The table lists the band gaps of 7 crystals of space group P2/m that contain aluminium, calculated with LAK in VASP 6.6.1. The crystal structures had previously been relaxed with PBE. Unlike the other columns, the mean atomic mass comes directly from the formula.

```
crystal    mean atomic mass (u)  band gap (eV)
ScAlIn2N4                 44.70          1.550
TiTaAl8                   44.47          0.000
AlInCu2O4                 41.61          1.393
YAlGa2N4                  38.92          1.682
YScAlGaN4                 35.82          1.381
ScAl2InN4                 33.72          2.495
YSc2AlN4                  32.73          0.946
```

Across this table, the band gap gives no clear guide to the mean atomic mass. Splitting the table, the 3 crystals that contain indium average 1.813 eV in band gap, while the others average 1.002 eV. The largest band gap belongs to ScAl2InN4 (2.495 eV) and the smallest to TiTaAl8 (0.000 eV).